# Notes on point defects in crystals that contain selenium: density of states near the Fermi level, change in volume per atom and distance to the site's neighbours

Here are 7 point defects in crystals that contain selenium. For each one we give the density of states near the Fermi level, change in volume per atom and distance to the site's neighbours, calculated with r2SCAN+rVV10 in VASP.

| crystal | crystal structure | defect | DOS within 0.4 eV of the Fermi level (states/eV per atom) | change in volume (%) | mean distance to neighbours (Å) |
|---|---|---|---|---|---|
| TaSe2 | CdI2 type | 25% P, −2.25% biaxial strain in the (0001) plane | 0.4 | -3.827 | 2.449 |
| TaWSe4 | P-6m2 | 25% As, +0.5% biaxial strain in the (0001) plane | 0.6 | -5.437 | 2.511 |
| PtSe2 | CdI2 type | Re-doped, cell of 27 atoms | 0.2 | 1.361 | 2.543 |
| Pt2Se3S | P3m1 | 8.33% Br | 0.3 | 0.437 | 2.680 |
| Pb2Se2C | I-4m2 | As-doped, cell of 25 atoms | 0.2 | 3.811 | 2.781 |
| NbWSe4 | P-3m1 | 16.7% Bi | 0.3 | 2.469 | 2.843 |
| TiMo3Te6Se2 | P3m1 | 16.7% Sb | 0.3 | 2.269 | 3.014 |

The distance to the site's neighbours spans a range from 2.449 Å for TaSe2 with 25% P to 3.014 Å for TiMo3Te6Se2 with 16.7% Sb. In most cases a larger change in volume per atom goes with a larger distance to the site's neighbours. As-doped Pb2Se2C and TiMo3Te6Se2 with 16.7% Sb break the pattern. As-doped Pb2Se2C has the larger change in volume per atom, at 3.811 % against 2.269 %. Its distance to the site's neighbours, 2.781 Å, is smaller than the 3.014 Å of TiMo3Te6Se2 with 16.7% Sb.